**Selected crystals with the half-Heusler structure and their calculated maximum atomic spin moment, Drude plasma energy and transverse speed of sound**

For 7 crystals with the half-Heusler structure, the maximum atomic spin moment, Drude plasma energy and transverse speed of sound given here were obtained from calculations with PBEsol, performed in VASP 6.6.1.

```
crystal  max. spin moment of an atom (μB)  Drude plasma energy (eV)  transverse speed of sound (km/s)
AlCoCu                                0.0                       4.2                              1.32
CoNiSi                                1.0                       4.3                              1.55
MnPdSb                                3.8                       5.1                              1.79
HfCoSi                                0.4                       3.1                              2.30
VPtSi                                 1.0                       2.2                              2.32
NiMoSi                                0.9                       3.5                              2.51
TiFeSb                                1.0                       2.8                              2.57
```

Of all the entries, TiFeSb shows the highest transverse speed of sound (2.57 km/s), while AlCoCu shows the lowest transverse speed of sound (1.32 km/s). In general, the transverse speed of sound tends to be lower where the Drude plasma energy is higher. A counterexample is provided by MnPdSb and AlCoCu. With a Drude plasma energy of 5.1 eV, MnPdSb exceeds the 4.2 eV of AlCoCu in this respect, yet its transverse speed of sound is higher: 1.79 km/s, as opposed to 1.32 km/s for AlCoCu. On average, the transverse speed of sound is 1.72 km/s for the 3 crystals that contain cobalt and 2.30 km/s for the others.